Fermi velocity and volume per atom of 18 crystals of space group F-43m, from r2SCAN calculations in the unnamed plane-wave code. The mean atomic mass is not a calculated result. It follows from the formula.

```
crystal   mean Fermi velocity (×10⁵ m/s)  volume per atom (Å³)  mean atomic mass (u)
FeCoNi2                            2.841                 11.01                 58.04
TiAlNiCu                           3.291                 12.89                 49.27
InNiCu2                            8.587                 13.36                 75.15
AlNiAgPt                           6.032                 14.19                 97.16
TiAlCuPt                           2.746                 14.28                 83.37
InNi2Ag                            5.758                 14.50                 85.02
NiCuAgSn                           8.859                 14.90                 87.20
Fe2PtSn                            5.868                 15.00                106.37
TiIrWMo                            3.763                 15.22                129.97
TiAgPtRu                           3.072                 15.29                112.97
InCuAgPd                          11.677                 16.02                 98.16
NbWMo2                             7.620                 16.18                117.16
InFeAgPd                           5.241                 16.40                 96.24
MnInAgPd                           9.309                 17.03                 96.01
ScInPdPt                           7.075                 17.44                115.32
MgHfTlAg                           5.643                 20.43                128.76
MgZrTlAg                           4.680                 20.75                106.94
Li2HgBi                            5.074                 22.86                105.86
```

Mean atomic mass and volume per atom tend to rise together in this table. TiIrWMo and Li2HgBi go against this. TiIrWMo has the higher mean atomic mass (129.97 u against 105.86 u) but a smaller volume per atom (15.22 Å³ against 22.86 Å³). Averaged over the 6 crystals that contain nickel, volume per atom is 13.47 Å³. The remaining crystals average 17.24 Å³. Fe2PtSn and Li2HgBi have nearly the same mean atomic mass (106.37 u, 105.86 u) but clearly different volume per atom (15.00 Å³, 22.86 Å³). Volume per atom ranges from 11.01 Å³ for FeCoNi2 to 22.86 Å³ for Li2HgBi.